## Calculated maximum zone-centre phonon frequency without LO shift, mean nearest-neighbour distance and density of crystals that contain titanium

The data cover 12 crystals that contain titanium. Their maximum zone-centre phonon frequency without LO shift, mean nearest-neighbour distance and density were computed in SevenNet at the SevenNet-l3i5 level. The calculations cover crystals that may never have been made. Some of them exist only on paper.

```
crystal     structure  max. phonon at Γ, no LO shift (cm⁻¹)  mean nearest-neighbour distance (Å)  density (g/cm³)
TiNb             Cmmm                                 176.2                                 2.79            6.615
TiFe        CsCl type                                 179.8                                 2.56            6.670
TiTaMo6        P4/mmm                                 215.7                                 2.75           10.373
TiNbCu2          P2/m                                 236.8                                 2.64            7.589
Sr2TiTaSe6     P4/mmm                                 244.5                                 2.71            5.550
TiAlCo8Mo2       P3m1                                 402.6                                 2.44            8.436
TiSn2N2O       I4/mmm                                 416.3                                 2.17            6.630
TiTaO4          I-4m2                                 518.5                                 2.01            6.414
La2ScTiO6         R-3                                 610.5                                 2.11            5.962
TiTaO4          P-4m2                                 624.7                                 1.99            7.751
SrZrTiPbO6      F-43m                                 811.5                                 2.17            6.497
TiWO5            Amm2                                 845.1                                 1.91            5.510
```

The mean nearest-neighbour distance ranges from 1.91 Å for TiWO5 to 2.79 Å for TiNb. Crystals with a higher maximum zone-centre phonon frequency without LO shift mostly have a smaller mean nearest-neighbour distance. This is a tendency, and exceptions occur. SrZrTiPbO6 and TiTaO4 (I-4m2) go against this tendency. SrZrTiPbO6 has the higher maximum zone-centre phonon frequency without LO shift of the two (811.5 cm⁻¹ against 518.5 cm⁻¹). Yet its mean nearest-neighbour distance is larger (2.17 Å against 2.01 Å).